**Calculated minimum direct gaps of crystals of space group P6_3/mmc**

I ran LDA calculations in SIESTA for 15 crystals of space group P6_3/mmc, and the table below gives the minimum direct gaps that came out of them. Unlike the other columns, the mean atomic mass was not calculated but simply taken from the formula.

```
crystal  mean atomic mass (u)  minimum direct gap (eV)
CO2                        15                      4.8
MgCN2                      16                      3.7
Li2S                       15                      3.4
TiO2                       27                      3.3
RbLiO                      36                      2.5
CuScO2                     35                      2.4
LiTaO2                     55                      1.9
GaCuO2                     41                      1.8
LiNbO2                     33                      1.6
AgBiO2                     87                      1.6
NaTaO2                     59                      1.5
KZnP                       45                      1.1
PbTe                      167                      1.0
InS                        73                      0.7
InTe                      121                      0.2
```

The minimum direct gap ranges from 0.2 eV for InTe up to 4.8 eV for CO2. The minimum direct gap tends to move opposite to the mean atomic mass, in the sense that crystals whose mean atomic mass is higher mostly have a smaller minimum direct gap.

Not every pair fits, though. LiTaO2 has a mean atomic mass of 55 u and LiNbO2 one of 33 u, so LiTaO2 is the one with the higher mean atomic mass, and still its minimum direct gap of 1.9 eV is larger than the 1.6 eV of LiNbO2. I also found AgBiO2 and KZnP running the other way. The mean atomic mass of AgBiO2 is higher than that of KZnP, 87 u versus 45 u, and yet the minimum direct gap of AgBiO2 is larger, at 1.6 eV versus 1.1 eV.